**Crystals of three elements compared by volume per atom, formation energy and minimum direct gap**

Calculations with revPBE in SIESTA 5.4.2 gave the volume per atom, formation energy and minimum direct gap of the 14 crystals of three elements in this table.

\begin{tabular}{lrrr}
\hline
crystal & volume per atom (Å³) & formation energy (eV/atom) & minimum direct gap (eV) \\
\hline
Cd2TeSe (P3m1) & 34.6 & -0.5379 & 0.262 \\
BC2N (Pmm2) & 6.0 & -0.2129 & 1.946 \\
LiNbO3 (R-3) & 11.9 & -2.5030 & 3.875 \\
AlIn3N4 (P-43m) & 14.9 & -0.2247 & 0.491 \\
HfP2S6 (Fdd2) & 28.7 & -0.7499 & 2.319 \\
HfGeO4 (P6\_3mc) & 26.4 & -2.2729 & 4.640 \\
ScInN2 (R-3m) & 12.6 & -0.8182 & 2.121 \\
Al3As2P (Imm2) & 23.2 & -0.5499 & 1.746 \\
CsCd4As3 (P4/mmm) & 29.1 & -0.2947 & 0.314 \\
HfTi2O6 (C2) & 21.7 & -3.0635 & 3.768 \\
LiTaO3 (R-3c) & 11.1 & -2.6353 & 3.241 \\
Zn6TeS5 (P3m1) & 22.7 & -0.6859 & 0.251 \\
HfMoO5 (I4mm) & 19.8 & -2.3584 & 0.890 \\
BaSrO2 (P4/mmm) & 20.4 & -2.6126 & 2.506 \\
\hline
\end{tabular}

Of these, HfGeO4 has the largest minimum direct gap (4.640 eV) and Zn6TeS5 the smallest minimum direct gap (0.251 eV). As a tendency, the formation energy is lower where the minimum direct gap is larger. Compare BC2N and Zn6TeS5: BC2N has the larger minimum direct gap (1.946 eV, 0.251 eV), but the higher formation energy (-0.2129 eV/atom, -0.6859 eV/atom). The mean minimum direct gap is 3.153 eV among the 6 crystals that contain oxygen and 1.181 eV among the rest.